## Results for crystals that contain zirconium: effective hole mass and band gap

The table below lists effective hole mass and band gap for 8 crystals that contain zirconium. All values were calculated with PBE in SIESTA. The crystal structures were relaxed beforehand with PBEsol.

```
crystal           structure  hole mass (mₑ)  band gap (eV)
Sc2ZrPbO6               R32            2.66          2.341
SrZrGa2O6               R32            2.20          3.177
La2ZrPbO6               R32            2.01          1.773
Zr3PbO8                Cmmm            1.87          1.354
ZrHfPb2O6              I4/m            0.76          2.152
ZrHfSn2Pb4O12          Amm2            0.66          2.300
ZrNiGe         half-Heusler            0.61          0.752
Zr3HfPt4Ge4           P-43m            0.38          1.227
```

The effective hole mass of Sc2ZrPbO6 is the largest in the set (2.66 mₑ). The effective hole mass of Zr3HfPt4Ge4 is the smallest (0.38 mₑ). In most cases, a larger band gap goes with a larger effective hole mass. An exception: ZrHfSn2Pb4O12 has a larger band gap than La2ZrPbO6 (2.300 eV, 1.773 eV), but a smaller effective hole mass (0.66 mₑ, 2.01 mₑ). The 3 crystals that contain hafnium have a mean effective hole mass of 0.60 mₑ. The others average 1.87 mₑ.